**Calculated electron–phonon coupling constant and maximum zone-centre phonon frequency without LO shift for crystals that contain indium**

Listed here are the electron–phonon coupling constant and maximum zone-centre phonon frequency without LO shift of 8 crystals that contain indium. All values were obtained from PBEsol calculations run in the unnamed code.

| crystal | electron–phonon coupling λ | max. phonon at Γ, no LO shift (cm⁻¹) |
|---|---|---|
| Zn2InN (R-3m) | 0.809 | 335.0 |
| In2Ag (I4/mcm) | 0.619 | 172.5 |
| Mg2InN (R-3m) | 0.615 | 486.9 |
| Zr3In (I4/mmm) | 0.594 | 197.2 |
| In2CuAu (P-3m1) | 0.497 | 208.7 |
| Sc2In (P6_3/mmc) | 0.380 | 232.3 |
| In2Ni6C (Fm-3m) | 0.255 | 632.6 |
| In2Ni3Sn (P6/mmm) | 0.194 | 254.6 |

The lowest maximum zone-centre phonon frequency without LO shift is obtained for In2Ag (172.5 cm⁻¹) and the highest maximum zone-centre phonon frequency without LO shift for In2Ni6C (632.6 cm⁻¹). No clear relation between electron–phonon coupling constant and maximum zone-centre phonon frequency without LO shift is seen in this table. A pair with nearly identical electron–phonon coupling constant is In2Ag and Mg2InN, at 0.619 and 0.615. Their values of maximum zone-centre phonon frequency without LO shift, 172.5 cm⁻¹ and 486.9 cm⁻¹, are quite different.